Listed below are shear modulus, volume per atom and bulk modulus of 9 crystals that contain zinc. All values were calculated with PET-OMAD-S using UPET 0.3.1.

```
crystal       structure  shear modulus (GPa)  volume per atom (Å³)  bulk modulus (GPa)
Cu2ZnSnSe4        I-42m                 24.1                22.625                63.2
MgZn3Si4N8           P1                111.9                10.366               192.9
ZnSnSeC      I2_12_12_1                 37.6                19.139                82.8
Zn4Te3Se           Amm2                 23.4                26.575                51.4
Ca4ZnCdN4          Cmmm                 40.5                16.186                81.8
Zn3Ag5             Amm2                 28.9                15.553               109.5
Zn3CdTe2SeS          Cm                 21.6                25.636                54.0
ZnAl4Pt            I422                 31.9                15.856               110.0
CaZnSbF          P4/nmm                 22.5                19.387                50.9
```

Where the bulk modulus is higher, the volume per atom is mostly smaller. Zn3CdTe2SeS and CaZnSbF go against this tendency. The bulk modulus of Zn3CdTe2SeS is 54.0 GPa and that of CaZnSbF is 50.9 GPa, but the volume per atom of Zn3CdTe2SeS, 25.636 Å³, is larger than that of CaZnSbF, 19.387 Å³.

For the 4 crystals that contain selenium, the volume per atom averages 23.494 Å³. The remaining crystals average 15.470 Å³. The bulk modulus hardly separates Zn4Te3Se (51.4 GPa) from CaZnSbF (50.9 GPa). Their volumes per atom, 26.575 Å³ and 19.387 Å³, are clearly apart.